### Density of states near the Fermi level and defect formation energy for a set of niobium vacancies

Below are density of states near the Fermi level and defect formation energy of 14 niobium vacancies. They come from PBE calculations run in VASP.

| crystal | crystal structure | defect | DOS within 0.4 eV of the Fermi level (states/eV per atom) | defect formation energy (eV) |
|---|---|---|---|---|
| Ti2NbN3 | Immm | Nb vacancy, cell of 29 atoms | 0.404 | 1.4 |
| NbH2 | fluorite | Nb vacancy, cell of 47 atoms | 0.367 | 1.5 |
| TaNbAl6 | P4/mmm | Nb vacancy, cell of 31 atoms | 0.254 | 2.5 |
| TiNb2Mo2N5 | P3m1 | Nb vacancy (site 1 of 2), cell of 39 atoms | 0.395 | 2.6 |
| Nb2CrWN2 | P4mm | Nb vacancy (site 2 of 2), cell of 23 atoms | 0.458 | 3.1 |
| TaNbN2 | Pmm2 | Nb vacancy, cell of 31 atoms | 0.222 | 3.4 |
| NbW | Cmmm | Nb vacancy, cell of 31 atoms | 0.734 | 3.5 |
| Ta3NbC4 | Cmmm | Nb vacancy, cell of 31 atoms | 0.308 | 4.0 |
| TaNbCN | P-6 | Nb vacancy (3-fold site), cell of 35 atoms | 0.297 | 4.3 |
| Ta3Nb2VN6 | P3 | Nb vacancy (3-fold site), cell of 35 atoms | 0.255 | 4.6 |
| NbSnS2 | P6_3/mmc | Nb vacancy, cell of 31 atoms | 0.458 | 5.1 |
| TiTa2NbC4 | R3m | Nb vacancy, cell of 31 atoms | 0.281 | 5.2 |
| HfNbCN | P3m1 | Nb vacancy, cell of 35 atoms | 0.236 | 5.2 |
| Nb2CrB2 | P4/mbm | Nb vacancy, cell of 29 atoms | 0.483 | 5.5 |

The defect formation energy ranges from 1.4 eV for the Nb vacancy in Ti2NbN3 to 5.5 eV for the Nb vacancy in Nb2CrB2. Knowing the defect formation energy of a crystal here says little about its density of states near the Fermi level. Defects here are neutral. Atoms added or removed are exchanged with the pure elements.